A survey of formation energy and net spin moment per atom in crystals that contain hafnium

Calculations with PBE+U in VASP supplied the formation energy and net spin moment per atom for the 12 crystals that contain hafnium listed here. The column for mean atomic mass stands apart from the others, since it is obtained from the formula alone.

| crystal | structure | mean atomic mass (u) | formation energy (eV/atom) | net moment per atom (μB) |
|---|---|---|---|---|
| GdHf2SiC | Cmcm | 110.87 | -0.375 | 0.000 |
| Gd4HfSb9 | P4/n | 135.95 | -0.620 | 0.000 |
| HfMn9O20 | C2/m | 33.10 | -1.981 | 0.906 |
| HfNiAgO4 | Imma | 58.44 | -2.053 | 0.143 |
| HfMnPb2O6 | P4mm | 74.38 | -2.297 | 0.305 |
| BaHf2Ni2O8 | R-3 | 56.90 | -2.442 | 0.000 |
| HfCrO4 | P2_1/c | 49.08 | -2.983 | 0.333 |
| Cs2HfFe3F12 | C2/m | 46.66 | -3.173 | 0.222 |
| Hf2NiO5 | Cmcm | 61.96 | -3.275 | 0.000 |
| HfMnTlF7 | Cmcm | 57.08 | -3.440 | 0.500 |
| Li2HfFeF8 | I-4 | 33.35 | -3.468 | 0.333 |
| Hf2TlNiF11 | P-1 | 55.27 | -3.512 | 0.133 |

BaHf2Ni2O8 and HfMnTlF7 have nearly the same mean atomic mass, 56.90 u and 57.08 u, but clearly different net spin moments per atom: 0.000 μB and 0.500 μB. As a rule, though not without exceptions, the net spin moment per atom falls as the mean atomic mass rises.

The trend fails for HfMnPb2O6 against BaHf2Ni2O8: HfMnPb2O6 leads in mean atomic mass (74.38 u against 56.90 u), but its net spin moment per atom is larger (0.305 μB against 0.000 μB). Also at odds with the trend are HfMnTlF7 and Cs2HfFe3F12. The mean atomic mass of HfMnTlF7, 57.08 u, is higher than that of Cs2HfFe3F12, 46.66 u, whereas the net spin moment per atom of HfMnTlF7, 0.500 μB, is larger than the 0.222 μB found for Cs2HfFe3F12. Those 3 crystals that contain manganese average 0.570 μB in net spin moment per atom, while the remaining ones average 0.129 μB.